**Lattice parameter a, maximum zone-centre phonon frequency without LO shift, formation energy and density for a set of crystals of space group P3m1 that contain chlorine**

I calculated the lattice parameter a, maximum zone-centre phonon frequency without LO shift, formation energy and density of 6 crystals of space group P3m1 that contain chlorine with PET-OMAD-S in UPET, and the results are in the table below.

\begin{tabular}{lrrrr}
\hline
crystal & a (Å) & max. phonon at Γ, no LO shift (cm⁻¹) & formation energy (eV/atom) & density (g/cm³) \\
\hline
Zn2Hg2Sb2BrCl & 4.421 & 217.3 & -0.2096 & 6.2 \\
Cu2AuCl3 & 3.620 & 310.7 & -0.2104 & 6.1 \\
Zn2Hg2As2BrCl & 4.149 & 253.9 & -0.2722 & 6.3 \\
Ag2ICl & 4.404 & 187.1 & -0.3355 & 5.3 \\
BeCdNCl & 3.582 & 1106.4 & -0.3365 & 4.1 \\
Ca2SbCl & 4.560 & 237.8 & -1.4992 & 3.0 \\
\hline
\end{tabular}

The lowest density belongs to Ca2SbCl, at 3.0 g/cm³. The highest belongs to Zn2Hg2As2BrCl, at 6.3 g/cm³. There is a general tendency for the formation energy and the density to rise together, though not in every case. This does not hold for Zn2Hg2Sb2BrCl and Zn2Hg2As2BrCl. Although Zn2Hg2Sb2BrCl has a higher formation energy, -0.2096 eV/atom against -0.2722 eV/atom, its density of 6.2 g/cm³ is lower than the 6.3 g/cm³ of Zn2Hg2As2BrCl.